**Overview of maximum gap near the Fermi level and change in volume per atom in point defects in crystals that contain nitrogen**

The values of maximum gap near the Fermi level and change in volume per atom shown here for 9 point defects in crystals that contain nitrogen come from r2SCAN calculations carried out in the unnamed plane-wave code.

\begin{tabular}{lrrrr}
\hline
crystal & crystal structure & defect & max. gap near the Fermi level (eV) & change in volume (\%) \\
\hline
AlGa3In2N6 & P3m1 & O-doped, cell of 36 atoms & 0.6 & 0.707 \\
Sc5InN6 & P2/m & S-doped, cell of 24 atoms & 0.9 & 4.342 \\
Sc7AlN8 & C2/m & O-doped, cell of 32 atoms & 0.6 & -0.298 \\
Ge3Sn3N8 & Pm & Sb-doped, cell of 28 atoms & 0.9 & 3.204 \\
ScN & rock salt & Cd-doped, cell of 54 atoms & 0.6 & 0.635 \\
Y3InN4 & I4/mmm & Ga-doped, cell of 32 atoms & 1.3 & -0.056 \\
Sc2GaInN4 & R-3m & Sn-doped, cell of 32 atoms & 2.2 & 1.633 \\
Ta3N5 & Cmcm & Sn-doped, cell of 48 atoms & 1.8 & 0.655 \\
CdCN2 & R-3m & Al-doped, cell of 32 atoms & 2.1 & -2.936 \\
\hline
\end{tabular}

The table shows no clear relationship between the change in volume per atom and the maximum gap near the Fermi level.